# Crystals of three elements: density of states near the Fermi level and net spin moment per atom

This table lists the density of states near the Fermi level and net spin moment per atom of 9 crystals of three elements. The values were calculated with revTPSS in VASP. The atomic positions and cells were relaxed with r2SCAN beforehand. The mean atomic mass is not a calculated result. It follows directly from the chemical formula.

| crystal | mean atomic mass (u) | DOS within 0.2 eV of the Fermi level (states/eV per atom) | net moment per atom (μB) |
|---|---|---|---|
| MnHO2 (Cmcm) | 21.99 | 0.33 | 1.00 |
| LaTiO3 (P3m1) | 46.95 | 0.43 | 0.20 |
| La2NiO4 (I4/mmm) | 57.22 | 0.22 | 0.24 |
| Ti2TaCo6 (C222) | 70.03 | 1.15 | 0.40 |
| Fe3Ni3Pt2 (P-4m2) | 91.72 | 0.89 | 1.46 |
| CuRu2Sn (Heusler) | 96.10 | 1.21 | 0.29 |
| MnPtAs (P4_2/mmc) | 108.31 | 0.41 | 1.51 |
| MnPtSn (P4_2/mmc) | 122.91 | 0.44 | 1.46 |
| MnPtSb (P4_2/mmc) | 123.93 | 0.45 | 1.51 |

A mean net spin moment per atom of 1.48 μB is found for the 4 crystals that contain platinum. The remaining crystals give a mean of 0.43 μB. When the mean atomic mass is higher, the net spin moment per atom is usually larger too. One exception can be seen when La2NiO4 is compared with MnHO2. La2NiO4 has the higher mean atomic mass, 57.22 u against 21.99 u. But its net spin moment per atom is smaller, 0.24 μB against 1.00 μB.